The maximum zone-centre phonon frequency without LO shift and elastic constant C13 shown for these 11 crystals that contain sulfur are calculated values, obtained with MACE-MPA-0 in MACE 0.3.16.

| crystal | structure | max. phonon at Γ, no LO shift (cm⁻¹) | C13 (GPa) |
|---|---|---|---|
| YTiSO2 | P4/mmm | 439.32 | 61.64 |
| Al2CuAgS4 | I-4 | 416.12 | 57.98 |
| La2TiCoS6 | P4/mmm | 388.05 | 52.12 |
| AlInS3 | R3c | 329.42 | 47.99 |
| LiNdSO | P4/nmm | 512.35 | 44.88 |
| ZnHgS2 | P3m1 | 300.92 | 37.29 |
| Mg2TiGeS6 | R3 | 348.31 | 34.26 |
| Zn3HgTe2S2 | P3m1 | 270.89 | 27.71 |
| Zn5Te4S | R3m | 273.38 | 25.96 |
| Hg3TeSeS | P3m1 | 220.65 | 25.29 |
| In3Te2S | P-3m1 | 109.03 | 21.93 |

A higher maximum zone-centre phonon frequency without LO shift generally goes with a higher elastic constant C13 here, although individual crystals may not follow it. LiNdSO and Al2CuAgS4 do not fit the pattern. The maximum zone-centre phonon frequency without LO shift of LiNdSO, 512.35 cm⁻¹, is higher than that of Al2CuAgS4, 416.12 cm⁻¹, but its elastic constant C13 is lower: 44.88 GPa versus 57.98 GPa. Of all the crystals listed, LiNdSO has the highest maximum zone-centre phonon frequency without LO shift (512.35 cm⁻¹) and In3Te2S the lowest maximum zone-centre phonon frequency without LO shift (109.03 cm⁻¹).